For 17 crystals that contain oxygen I computed the elastic constant C44 and Poisson's ratio with PET-MAD-S 1.6 in UPET 0.3.1, and the results are collected in the table below.

```
crystal            structure  C44 (GPa)  Poisson's ratio
GaInAg2O4              P-3m1       9.42             0.39
BaMoO3      cubic perovskite      87.46             0.27
Sr3V2O8                 R-3m      36.14             0.31
Ra2SrP2O8               R-3m      26.65             0.35
Ba3HfSn2O9             P-3m1     107.45             0.23
TiO2                fluorite      35.39             0.35
Re2MoO9                P-3m1     189.03             0.28
MgO                rock salt     157.78             0.17
OsO3               ReO3 type      82.86             0.27
MgTiO3                   R-3      83.54             0.27
CuO                 wurtzite      10.87             0.46
GaTlAg2O4              P-3m1       7.38             0.40
HfCdMoO6                P312      32.73             0.34
Ta3VO10                  P-4      44.66             0.17
CdO                 P4_2/mnm      12.41             0.44
HfZnO3                   R3c      81.58             0.30
NbInSi2O8              I-4m2      92.71             0.31
```

There is a general tendency for the Poisson's ratio to be lower where the elastic constant C44 is higher, with some exceptions. The trend breaks for Re2MoO9 relative to Ta3VO10, where a higher elastic constant C44 (189.03 GPa rather than 44.66 GPa) comes with a Poisson's ratio that is higher, namely 0.28 rather than 0.17. The same happens with NbInSi2O8 and OsO3, where NbInSi2O8 has a higher elastic constant C44 of 92.71 GPa against 82.86 GPa for OsO3 and still ends up with a higher Poisson's ratio, 0.31 as opposed to 0.27.

These results do not show whether each crystal can be made in practice, and some of them exist only on paper.